Calculated volume per atom and density for crystals of three elements

The table lists the volume per atom and density of 7 crystals of three elements, calculated with LDA in GPAW 26.7.0. Unlike the other columns, the mean atomic mass follows directly from the formula.

| crystal | structure | volume per atom (Å³) | mean atomic mass (u) | density (g/cm³) |
|---|---|---|---|---|
| ZrSiC2 | P3m1 | 12.834 | 35.83 | 4.64 |
| NaTaS3 | cubic perovskite | 21.398 | 60.02 | 4.66 |
| TlSbTe2 | R-3m | 31.011 | 145.34 | 7.78 |
| Sc3RhRu2 | P-3m1 | 15.453 | 73.32 | 7.88 |
| VMoGe4 | Cmme | 14.243 | 72.90 | 8.50 |
| NiWO4 | P2/c | 9.975 | 51.09 | 8.50 |
| LaIrGe3 | I4mm | 19.138 | 109.80 | 9.53 |

The table shows a tendency for the volume per atom to increase with the mean atomic mass. Sc3RhRu2 and NaTaS3 go against this tendency: Sc3RhRu2 has the higher mean atomic mass (73.32 u against 60.02 u), yet its volume per atom is smaller (15.453 Å³ against 21.398 Å³).